The table lists the shear modulus, transverse speed of sound and maximum zone-centre phonon frequency without LO shift of 15 crystals that contain cadmium, calculated with MACE-MPA-0 in MACE.

| crystal | structure | shear modulus (GPa) | transverse speed of sound (km/s) | max. phonon at Γ, no LO shift (cm⁻¹) |
|---|---|---|---|---|
| HfTiCd2O6 | R3 | 40 | 2.420 | 680 |
| Sr3Cd2O5 | Immm | 37 | 2.564 | 551 |
| Zn6CdO7 | Imm2 | 37 | 2.547 | 514 |
| Zn4CdO5 | Imm2 | 35 | 2.477 | 511 |
| ScInCdO4 | R3m | 35 | 2.497 | 540 |
| Mg2Zn5CdO8 | Cm | 35 | 2.644 | 536 |
| ZnCdFeNi | Pmm2 | 34 | 2.016 | 224 |
| CdPdO2 | Pmna | 30 | 2.062 | 540 |
| Mn4CdO8 | C2/m | 29 | 2.554 | 528 |
| Mg4CdTe4Se | R-3m | 22 | 2.066 | 256 |
| CdCu2SiTe3Se | Cm | 19 | 1.860 | 335 |
| Zn3CdHg2Se6 | Cm | 17 | 1.663 | 192 |
| CdHgTeSe | I-4m2 | 13 | 1.437 | 148 |
| CdSe | wurtzite | 13 | 1.580 | 164 |
| VCdO3 | Cmcm | 11 | 1.644 | 865 |

In this set, the transverse speed of sound is highest for Mg2Zn5CdO8 (2.644 km/s) and lowest for CdHgTeSe (1.437 km/s). Crystals with a higher shear modulus tend to have a higher transverse speed of sound as well.

HfTiCd2O6 runs against this trend: its shear modulus is higher than that of Mg2Zn5CdO8 (40 GPa against 35 GPa), yet its transverse speed of sound, at 2.420 km/s, is lower than the 2.644 km/s of Mg2Zn5CdO8. Likewise, the transverse speed of sound of Zn4CdO5 is lower than that of Mn4CdO8 (2.477 km/s against 2.554 km/s), even though Zn4CdO5 has the higher shear modulus, 35 GPa compared with 29 GPa. For the 5 crystals that contain selenium, the mean transverse speed of sound is 1.721 km/s, compared with 2.342 km/s for all other entries. Not all of these crystals are necessarily possible to make, since some exist only on paper, and calculations of this kind cannot decide this.